This page gives calculated band gaps for 7 crystals that contain thallium. The calculations were done in SIESTA 5.4.2 at the WC level. All geometries were relaxed with PBEsol beforehand. The mean atomic mass is simply derived from the formula, so it does not depend on the calculations. Band gaps calculated with WC are usually smaller than measured ones.

\begin{tabular}{lrrr}
\hline
crystal & structure & band gap (eV) & mean atomic mass (u) \\
\hline
TlBiTe2 & I4/mcm & 0.000 & 167.14 \\
LuTlTe2 & I4/mcm & 0.883 & 158.64 \\
InTlTe2 & I4/mcm & 0.146 & 143.60 \\
YTlTe2 & I4/mcm & 0.453 & 137.12 \\
Tl3AsSe3 & R3m & 0.309 & 132.14 \\
ScTlTe2 & I4/mcm & 0.925 & 126.13 \\
AlTlO2 & Fd-3m & 2.123 & 65.84 \\
\hline
\end{tabular}

The largest band gap in the table belongs to AlTlO2 (2.123 eV), the smallest band gap to TlBiTe2 (0.000 eV). On the whole, the band gap and the mean atomic mass move in opposite directions: a larger band gap tends to come with a lower mean atomic mass. LuTlTe2 and Tl3AsSe3 go the other way. Although the band gap of LuTlTe2 (0.883 eV) is larger than that of Tl3AsSe3 (0.309 eV), the mean atomic mass of LuTlTe2 (158.64 u) is higher than that of Tl3AsSe3 (132.14 u).